The numbers below are calculated, not measured: Debye temperature, bulk modulus, mean nearest-neighbour distance and longitudinal speed of sound for 11 crystals of space group P2/m, obtained with PET-OMAD-S in UPET.

```
crystal    elastic Debye temperature (K)  bulk modulus (GPa)  mean nearest-neighbour distance (Å)  longitudinal speed of sound (km/s)
Sn6Te5Se                          194.23                  47                               3.0833                                 3.4
Li2YSbSe4                         265.11                  41                               2.7991                                 3.9
Al2CuAu                           322.09                 120                               2.6351                                 4.6
Nb3Ag                             276.52                 149                               2.7428                                 4.7
BaNaSi4                           368.10                  49                               2.6256                                 5.4
Ti4Sb2AsP                         360.08                 110                               2.5267                                 5.4
Al6Cu2Ir                          410.66                 111                               2.4912                                 5.8
YIn5N6                            476.60                 161                               2.3134                                 5.9
ZrHf2TiN4                         557.18                 237                               2.2121                                 6.4
Y2ScAlN4                          655.58                 179                               2.2428                                 7.8
YScN2                             715.29                 177                               2.3114                                 8.3
```

- On the whole, longitudinal speed of sound and Debye temperature rise together here. Where the longitudinal speed of sound is higher, the Debye temperature is usually higher as well.
- Compare Nb3Ag with Al2CuAu. Although Nb3Ag has the higher longitudinal speed of sound, 4.7 km/s against 4.6 km/s, its Debye temperature of 276.52 K is lower than that of Al2CuAu, 322.09 K.
- The mean Debye temperature is 601.16 K for the 4 crystals that contain nitrogen and 313.83 K for all the others.

Whether every one of these crystals can be made is a separate question that these calculations do not answer. Some exist only on paper.